This table gives 14 sheets that contain tellurium and their mean nearest-neighbour distance, electron affinity and layer spacing. All values come from LDA calculations run in CP2K.

```
crystal                             form  mean nearest-neighbour distance (Å)  electron affinity (eV)  layer spacing (Å)
PbBi2Te4                        2 layers                                 3.09                   4.574             13.777
Bi2Te3                          2 layers                                 3.08                   4.680             10.074
Bi2Te2Se                        2 layers                                 3.03                   4.808              9.913
BiSbTe3                         2 layers                                 3.02                   4.645             10.037
MnBi2Te4                        2 layers                                 2.95                   4.241             13.443
Sb2Te2Se                        3 layers                                 2.94                   4.705              9.653
Bi2TeSe2                        2 layers                                 2.92                   4.983              9.501
BiSbTeSe2           parallel, Se over Te                                 2.89                   4.907              9.451
InTe       turned 180°, Te over a hollow                                 2.78                   4.200              8.566
MoTe2               parallel, Te over Te                                 2.71                   3.957              7.753
GaInTeSe                        3 layers                                 2.61                   4.833              8.231
Al2TeSe                         3 layers                                 2.53                   4.024              8.283
GaTe                            2 layers                                 2.53                   4.233              8.369
Ga3Te2Se                        2 layers                                 2.49                   3.898              7.296
```

Crystals with a larger mean nearest-neighbour distance mostly have a larger layer spacing as well. MoTe2 goes against this tendency when set beside GaTe. Its mean nearest-neighbour distance is larger (2.71 Å against 2.53 Å). Its layer spacing is smaller (7.753 Å against 8.369 Å). Averaged over the 7 crystals that contain bismuth, the layer spacing is 10.885 Å. Averaged over the others, it is 8.307 Å.